## Computed distance to the site's neighbours and change in volume per atom of iron-doped crystals

This table holds calculated distance to the site's neighbours and change in volume per atom for 8 iron-doped crystals. The calculations used PBEsol and were run in GPAW.

```
crystal,crystal structure,defect,mean distance to neighbours (Å),change in volume (%)
GaAs,I-4m2,"Fe-doped, +3% biaxial strain in the (001) plane, cell of 32 atoms",2.3957,-0.68
CoNi3Si8,Pm-3m,"Fe-doped, cell of 48 atoms",2.2980,-0.31
CoSi2,R-3m,"Fe-doped, −2.25% biaxial strain in the (111) plane, cell of 24 atoms",2.2882,0.32
KMnF3,cubic perovskite,"Fe-doped, cell of 40 atoms",2.0646,-0.75
AlN,zinc blende,"Fe-doped, cell of 54 atoms",1.9534,0.31
CrF3,R-3c,"Fe-doped, cell of 32 atoms",1.9441,1.58
Si3PbC4,P3m1,"Fe-doped, cell of 32 atoms",1.9055,0.18
GeO2,P4_2/mnm,"Fe-doped, cell of 24 atoms",1.8805,-0.71
```

Knowing the distance to the site's neighbours of a crystal in this set says little about its change in volume per atom. For Fe-doped AlN the change in volume per atom is 0.31 % and for Fe-doped CrF3 it is 1.58 %, a clear difference, even though their distance to the site's neighbours values, 1.9534 Å and 1.9441 Å, are nearly the same. The largest change in volume per atom in the table belongs to Fe-doped CrF3 (1.58 %), the smallest to Fe-doped KMnF3 (-0.75 %).